Using VASP 6.6.1 at the PBE level, I obtained the formation energy, density of states near the Fermi level, density and volume per atom for 13 crystals of space group R3m that contain nitrogen, as tabulated below.

```
crystal     formation energy (eV/atom)  DOS within 0.2 eV of the Fermi level (states/eV per atom)  density (g/cm³)  volume per atom (Å³)
RuWN                            0.1023                                                       0.53           13.979                11.836
Hf2NbN2                        -1.3463                                                       0.37           11.832                13.414
ZrTaNb2N4                      -1.1622                                                       0.43            9.617                11.094
HfTi3CN3                       -1.5334                                                       0.37            7.570                10.313
Ga3CoN                          0.2111                                                       0.66            6.781                13.816
Ti3Nb2C2N3                     -1.1761                                                       0.42            6.366                10.315
InBSbN                          0.1380                                                       0.14            6.093                17.809
Ge3N2                           0.4262                                                       0.25            5.789                14.107
Ga3InSb3N                       0.0771                                                       0.43            5.643                25.867
AlIn4As3N2                      0.0883                                                       0.17            5.456                22.491
AlInSbN                         0.0190                                                       0.24            5.174                22.271
Ga2PN                          -0.1832                                                       0.08            4.737                16.163
GaB4PN4                        -0.4223                                                       0.04            4.045                 8.210
```

Ga3CoN shows the highest density of states near the Fermi level in the table, 0.66 states/eV per atom, while GaB4PN4 shows the lowest, 0.04 states/eV per atom. In general, the density is higher where the density of states near the Fermi level is higher, although the trend is not strict. An exception is found for Ga3CoN and Hf2NbN2: the density of states near the Fermi level of Ga3CoN is higher (0.66 states/eV per atom against 0.37 states/eV per atom), yet its density is lower (6.781 g/cm³ against 11.832 g/cm³). I stress that calculations of this kind cannot tell whether every crystal here can be synthesised. Some are known only on paper.